### Sheets that contain sulfur and their ionisation energy, band gap and electron affinity

The following table gathers calculated ionisation energy, band gap and electron affinity for 8 sheets that contain sulfur. The calculations were performed in GPAW at the PBE level. Structural relaxation had been carried out in advance with rev-vdW-DF2.

```
crystal           form  ionisation energy (eV)  band gap (eV)  electron affinity (eV)
WS2           3 layers                   5.244          1.255                     4.0
GePbS3    single layer                   5.663          2.236                     3.4
MnPtS4        2 layers                   5.771          0.215                     5.6
Ge2SeS        4 layers                   4.681          1.111                     3.6
MoS2          4 layers                   5.378          1.034                     4.3
Sc2Ge2S5      2 layers                   6.046          0.996                     5.0
GeS       single layer                   4.943          1.641                     3.3
Ge2Sb2S5      2 layers                   5.371          0.457                     4.9
```

A larger electron affinity tends to accompany a higher ionisation energy in this table. Compare WS2 with GePbS3: the electron affinity is larger for WS2 (4.0 eV, against 3.4 eV), whereas the ionisation energy is lower (5.244 eV, against 5.663 eV). No crystal in the table exceeds Sc2Ge2S5 in ionisation energy (6.046 eV), and none falls below Ge2SeS (4.681 eV).